For 10 crystals of space group Pnma that contain selenium, the table shows the formation energy, volume per atom and band gap. These were obtained from r2SCAN calculations in the unnamed plane-wave code.

| crystal | formation energy (eV/atom) | volume per atom (Å³) | band gap (eV) |
|---|---|---|---|
| TiSe | −1.2720 | 17.520 | 0.00 |
| CuPSe | −0.1870 | 19.342 | 0.00 |
| BiAsSe | −0.1786 | 27.522 | 0.00 |
| AgSbSe | −0.1298 | 29.528 | 0.18 |
| SnSeO5 | −0.9442 | 16.331 | 0.50 |
| BaZrSe3 | −1.9518 | 27.916 | 0.66 |
| TlAgSe | −0.3132 | 24.766 | 0.91 |
| LaInSe3 | −1.4885 | 26.862 | 1.28 |
| LaLuSe3 | −2.2358 | 27.505 | 2.21 |
| LaYSe3 | −2.2735 | 28.564 | 2.22 |

The 3 crystals that contain lanthanum have a mean band gap of 1.90 eV. For the others, the mean is 0.32 eV. The formation energy and the band gap tend to move in opposite directions. Where the formation energy is higher, the band gap is mostly smaller. The tendency fails for AgSbSe and TiSe. Of the two, AgSbSe has the higher formation energy, with −0.1298 eV/atom against −1.2720 eV/atom. But the band gap of AgSbSe is larger: 0.18 eV against 0.00 eV.